# Films that contain nickel: density of states near the Fermi level and maximum atomic spin moment

Calculations with vdW-DF-cx in SIESTA give the density of states near the Fermi level and maximum atomic spin moment shown here. The set holds 8 films that contain nickel. The structures were relaxed beforehand with PBE, a different method.

```
crystal       crystal structure    film  DOS within 0.2 eV of the Fermi level (states/eV per atom)  max. spin moment of an atom (μB)
Ni3Pt2(001)                C2/m   4.2 Å                                                        1.9                             0.945
Ni2Pd(11-20)              P-3m1   6.6 Å                                                        1.9                             0.838
NiPd(001)                  Pmmn  10.8 Å                                                        1.8                             0.842
NiPt(11-20)             WC type   9.5 Å                                                        1.7                             0.839
CoNiPt(010)                Imm2   5.4 Å                                                        1.4                             1.934
FeNi(11-20)             WC type   8.8 Å                                                        1.0                             3.110
Fe3Ni2(001)                Immm  20.0 Å                                                        0.9                             2.621
NiO(001)              rock salt   8.4 Å                                                        0.8                             1.323
```

The largest maximum atomic spin moment belongs to FeNi(11-20) (3.110 μB). The smallest maximum atomic spin moment belongs to Ni2Pd(11-20) (0.838 μB). There is a tendency here. Crystals with a larger maximum atomic spin moment mostly show a lower density of states near the Fermi level. Not every crystal fits. Ni3Pt2(001) has a larger maximum atomic spin moment than NiPt(11-20) (0.945 μB against 0.839 μB), but a higher density of states near the Fermi level (1.9 states/eV per atom against 1.7 states/eV per atom).